**Point defects in crystals that contain indium: change in volume per atom, substitution energy and distance to the site's neighbours**

For 14 point defects in crystals that contain indium, we calculated the change in volume per atom, substitution energy and distance to the site's neighbours. The calculations used PBEsol and were carried out in VASP.

```
crystal     crystal structure                                                                defect  change in volume (%)  substitution energy (eV)  mean distance to neighbours (Å)
InAg6Sn                P4/mmm                                            Ge-doped, cell of 32 atoms                −0.543                       0.6                           2.9026
InCuSe2                 I-42d                                            Na-doped, cell of 32 atoms                 0.156                       0.3                           2.7310
In4Sb3As                 P3m1                                            Al-doped, cell of 32 atoms                −1.100                      −0.2                           2.6380
InAs              zinc blende                                            Si-doped, cell of 32 atoms                −0.297                       1.4                           2.5682
InN                  wurtzite  Si-doped, −1.5% biaxial strain in the (0001) plane, cell of 36 atoms                 2.434                       3.4                           2.4481
In2CdSe4                P-42m                                            Ga-doped, cell of 28 atoms                −0.226                       0.6                           2.4469
AlIn2N3                  P3m1                                            Pb-doped, cell of 36 atoms                 2.963                       3.8                           2.3652
GaIn3O6                    R3                                            Pb-doped, cell of 40 atoms                 1.329                       2.1                           2.3047
In2O3                    R-3c                                            Be-doped, cell of 30 atoms                −1.875                       1.4                           2.3032
Sc5InN6                 P-3m1                                             O-doped, cell of 36 atoms                −0.233                      −2.9                           2.2823
Al3GaIn2N6                 Cm                                            Zr-doped, cell of 36 atoms                 0.725                      −1.9                           2.0694
AlGaIn2N4                 I-4                                            Ti-doped, cell of 32 atoms                −0.820                      −2.1                           1.9675
InAlN2                  I-42d                                            Ga-doped, cell of 40 atoms                 0.442                       1.8                           1.9507
InCuO2                   R-3m                                             F-doped, cell of 28 atoms                 2.139                       0.3                           1.8852
```

- Ge-doped InAg6Sn has the largest distance to the site's neighbours in the table. The smallest belongs to F-doped InCuO2.
- In this table, the change in volume per atom and the distance to the site's neighbours show no clear relation.
- Among the crystals, 4 contain aluminium. Their mean distance to the site's neighbours is 2.0882 Å, compared with 2.4510 Å for the others.

These are neutral defects. The energies take the pure elements as the source and sink of atoms.